# Computed mean nearest-neighbour distance and formation energy for crystals that contain titanium

Calculated values of mean nearest-neighbour distance and formation energy for 16 crystals that contain titanium are collected in the table. The calculations used r2SCAN in VASP 6.6.1.

```
crystal            mean nearest-neighbour distance (Å)  formation energy (eV/atom)
HfTiV2O8 (Pm)                                    1.818                      −3.039
Mg4TiSnO8 (F-43m)                                1.946                      −2.867
Ti4V3N7 (C2/m)                                   2.056                      −1.653
TiVN2 (Pmm2)                                     2.082                      −1.452
ZrTi6C2N5 (Cm)                                   2.105                      −1.715
TiNbN2 (P4/mmm)                                  2.162                      −1.564
Zr3Ti3C2N4 (Cm)                                  2.183                      −1.652
TiV4Si3 (I4/mcm)                                 2.456                      −0.585
ZrTi6PtSi8 (Pm)                                  2.490                      −0.708
Ti3Cu (Pm-3n)                                    2.563                      −0.048
ZrTiW2Si4 (Pmm2)                                 2.577                      −0.211
TiCu2Mo (P4mm)                                   2.604                       0.113
TiTaAl3Co3 (R-3m)                                2.634                      −0.204
TiZn2Pd (Heusler)                                2.653                      −0.394
TiAl4Mo (P2/c)                                   2.711                      −0.266
TiAl3 (Pmm2)                                     2.785                      −0.266
```

TiAl3 shows the largest mean nearest-neighbour distance here (2.785 Å), HfTiV2O8 the smallest (1.818 Å). A tendency is clear: where the formation energy is higher, the mean nearest-neighbour distance is mostly larger too. Ti3Cu runs against this: its formation energy is higher than that of TiZn2Pd (−0.048 eV/atom against −0.394 eV/atom), yet its mean nearest-neighbour distance, 2.563 Å, is smaller than the 2.653 Å of TiZn2Pd. The same kind of exception occurs for TiCu2Mo against TiAl3. With 0.113 eV/atom, TiCu2Mo has the higher formation energy of the two (−0.266 eV/atom for TiAl3), while its mean nearest-neighbour distance of 2.604 Å is smaller than the 2.785 Å of TiAl3.